Calculated c-axis Drude plasma energies, crystals of space group P3m1

For 12 crystals of space group P3m1, the c-axis Drude plasma energies were calculated with r2SCAN in VASP and collected in the table below. Mean atomic masses were taken from the formulas, not from the calculations.

| crystal | c-axis Drude plasma energy (eV) | mean atomic mass (u) |
|---|---|---|
| NbSi2C3 | 2.5 | 31 |
| Ru2SiGe3 | 2.7 | 75 |
| TaSi2C3 | 2.8 | 46 |
| AlWC2 | 3.6 | 59 |
| TaNbC | 3.6 | 95 |
| ZrHfRuN3 | 4.8 | 69 |
| Ti2VCN2 | 4.8 | 31 |
| HfTiCN | 5.4 | 63 |
| ZrHf2CN2 | 5.9 | 81 |
| WMoN2 | 6.2 | 77 |
| Ag2AuSb | 7.3 | 134 |
| InAg2Au | 7.4 | 132 |

Where the mean atomic mass was higher, the c-axis Drude plasma energy was mostly higher too. Ru2SiGe3 and Ti2VCN2 did not fit this. The mean atomic mass of Ru2SiGe3 was higher (75 u against 31 u), but its c-axis Drude plasma energy, 2.7 eV, was lower than the 4.8 eV of Ti2VCN2.

Likewise, TaNbC had a higher mean atomic mass than HfTiCN, 95 u compared with 63 u. Its c-axis Drude plasma energy, at 3.6 eV, was nevertheless lower than the 5.4 eV recorded for HfTiCN. Of the crystals in the table, 3 contain silicon. Their mean c-axis Drude plasma energy was 2.7 eV, against 5.4 eV for the others. Of all entries, InAg2Au had the highest c-axis Drude plasma energy, at 7.4 eV, and NbSi2C3 the lowest, at 2.5 eV.